This section collects volume per atom and density for 15 crystals that contain iridium. The values are results of PET-OMat-S calculations carried out with UPET. The mean atomic mass requires no calculation of the crystal. It is obtained from the formula alone.

| crystal | structure | volume per atom (Å³) | density (g/cm³) | mean atomic mass (u) |
|---|---|---|---|---|
| IrMoO4 | Cmmm | 11.43 | 8.528 | 58.69 |
| Ir2B3C | Pmn2_1 | 10.50 | 11.307 | 71.48 |
| Al2Ir | P4/mmm | 17.33 | 7.863 | 82.06 |
| Li6Zn2Ir6GeSn | Fmm2 | 14.04 | 11.211 | 94.82 |
| HfIrSi2 | Pmma | 16.00 | 11.073 | 106.72 |
| Co2IrSn3 | Cmmm | 18.22 | 10.120 | 111.04 |
| Co4Ir2WMo | Amm2 | 12.78 | 14.622 | 112.50 |
| IrRu4 | I4/mmm | 13.95 | 14.203 | 119.30 |
| IrRu4W | Amm2 | 14.25 | 15.152 | 130.06 |
| TaVIr | Pnma | 15.86 | 14.804 | 141.37 |
| Ag4Pt3Ir | P-6m2 | 16.27 | 15.427 | 151.12 |
| PtRhIr2 | P4/mmm | 15.01 | 18.868 | 170.61 |
| PtIr3 | Cu3Au type | 14.76 | 21.701 | 192.94 |
| Pt3Ir | Cu3Au type | 15.35 | 21.021 | 194.37 |
| TlIr2Pb2 | P-3m1 | 22.60 | 14.739 | 200.64 |

The density ranges from 7.863 g/cm³ for Al2Ir to 21.701 g/cm³ for PtIr3. The mean atomic mass and the density tend to rise together: a higher mean atomic mass usually comes with a higher density. Not every pair follows the rule. For Co2IrSn3 the mean atomic mass is 111.04 u and for Ir2B3C it is 71.48 u, yet the density of Co2IrSn3 (10.120 g/cm³) is lower than that of Ir2B3C (11.307 g/cm³). The heavier atoms of Co2IrSn3 would by themselves make it denser than Ir2B3C. However, its volume per atom of 18.22 Å³, compared with 10.50 Å³ for Ir2B3C, is large enough that Co2IrSn3 ends up less dense. Density is the ratio of mass to volume, so this accounts for the difference completely. Averaged over the 4 crystals that contain platinum, the density is 19.254 g/cm³. For the remaining crystals the average is 12.147 g/cm³.